**Calculated ionisation energy and electron affinity of single layers**

The table lists the ionisation energy and electron affinity of 14 single layers, calculated with HSE06 in VASP 6.6.1. Prior to these calculations, the structures were relaxed with PBE+D3(BJ).

```
crystal,ionisation energy (eV),electron affinity (eV)
CdF2,10.37,4.478
MgBr2,8.18,2.118
MgGeBr6,7.94,5.318
SnS2,7.36,4.947
SbBr3,7.24,4.047
HfS2,6.93,4.899
TiIrBr6,6.68,4.183
BiSbS3,6.66,4.742
Cu2WS4,6.43,3.912
BiSbSe3,6.11,4.674
InTe,5.88,3.534
Bi2Te2Se,5.75,4.356
BiSbTe3,5.37,4.168
CrSiTe3,5.22,4.192
```

The ionisation energy varies without clear dependence on the electron affinity in this table. The electron affinity ranges from 2.118 eV for MgBr2 to 5.318 eV for MgGeBr6.